### Lattice parameter a and band gap of crystals of space group P312

We calculated the lattice parameter a and band gap of 11 crystals of space group P312 with PBEsol. The runs were done in SIESTA 5.4.2. The table shows the results.

```
crystal    a (Å)  band gap (eV)
LuTiSO6   4.9291           0.00
CaMoSnO6  5.3231           1.87
SrBiAsO6  5.3214           1.35
PbSbAsO6  5.2006           1.75
MoSnPbO6  5.4011           0.70
BaNbSbO6  5.3956           2.22
SrNbSbS6  6.4921           0.00
KPtS6I    6.1895           0.00
Al10WMo   4.8780           0.00
LuTiSeO6  5.1030           0.00
SrMoSnO6  5.3700           1.88
```

The band gap and the lattice parameter a show no clear relation in this table. Among the crystals, 3 contain sulfur. On average, their band gap is 0.00 eV. The remaining crystals average 1.22 eV.